### The mean nearest-neighbour distance, effective electron mass and density of crystals of three elements

The table below lists the mean nearest-neighbour distance, effective electron mass and density of 9 crystals of three elements, all calculated with r2SCAN in the unnamed code.

| crystal | structure | mean nearest-neighbour distance (Å) | electron mass (mₑ) | density (g/cm³) |
|---|---|---|---|---|
| Mg3ZnSe4 | P-43m | 2.5129 | 0.198 | 3.713 |
| Y3Sc4N7 | R-3m | 2.3181 | 0.221 | 5.059 |
| Sr3Si2As4 | C2/c | 2.6144 | 0.417 | 4.210 |
| Y5In3O12 | P1 | 2.1814 | 0.424 | 6.112 |
| ZnSiO3 | Ibam | 1.6829 | 0.473 | 3.374 |
| Na4LiH5 | I4/mmm | 2.2396 | 0.572 | 1.349 |
| Sr3Al2O6 | I4/mmm | 2.0354 | 0.610 | 4.833 |
| CsRbO2 | Imm2 | 2.1901 | 0.621 | 4.276 |
| RbBF4 | Cmcm | 1.6404 | 0.630 | 2.648 |

The mean nearest-neighbour distance ranges from 1.6404 Å for RbBF4 up to 2.6144 Å for Sr3Si2As4. As a rule of thumb, the effective electron mass runs against the mean nearest-neighbour distance here. A crystal whose mean nearest-neighbour distance is larger mostly has an effective electron mass that is smaller. The tendency does not hold everywhere. Compared with ZnSiO3, CsRbO2 has a larger mean nearest-neighbour distance (2.1901 Å against 1.6829 Å) but a larger effective electron mass (0.621 mₑ against 0.473 mₑ). Na4LiH5 and Y5In3O12 also go against the trend. Although Na4LiH5 has the larger mean nearest-neighbour distance of the two (2.2396 Å versus 2.1814 Å), the effective electron mass of Na4LiH5 is larger: 0.572 mₑ, compared with 0.424 mₑ for Y5In3O12. Compare Y5In3O12 and CsRbO2. Their mean nearest-neighbour distance hardly differs, at 2.1814 Å and 2.1901 Å, while their effective electron mass is clearly apart, at 0.424 mₑ and 0.621 mₑ.